## Table of maximum zone-centre phonon frequency without LO shift and lattice parameter a for crystals of space group P4/mmm that contain sulfur

The following maximum zone-centre phonon frequency without LO shift and lattice parameter a of 10 crystals of space group P4/mmm that contain sulfur were calculated with GPAW at the PBEsol level.

| crystal | max. phonon at Γ, no LO shift (cm⁻¹) | a (Å) |
|---|---|---|
| Pb2TeS | 94 | 4.370 |
| Sn2SeS | 95 | 4.136 |
| Sn2TeS | 110 | 4.269 |
| PbSnS2 | 144 | 4.116 |
| Pb4Se3S | 171 | 4.272 |
| SrMgS2 | 305 | 4.010 |
| CaMgS2 | 322 | 3.847 |
| TiPbSO2 | 387 | 3.928 |
| Na2Mg3P2S | 400 | 3.849 |
| CaHfSO2 | 569 | 4.063 |

Pb2TeS has the largest lattice parameter a in the table (4.370 Å), and CaMgS2 has the smallest lattice parameter a (3.847 Å). In general, the maximum zone-centre phonon frequency without LO shift is lower where the lattice parameter a is larger. Compare CaHfSO2 with CaMgS2: the lattice parameter a is 4.063 Å against 3.847 Å, while the maximum zone-centre phonon frequency without LO shift is 569 cm⁻¹ against 322 cm⁻¹, so the maximum zone-centre phonon frequency without LO shift of CaHfSO2 is higher despite its larger lattice parameter a.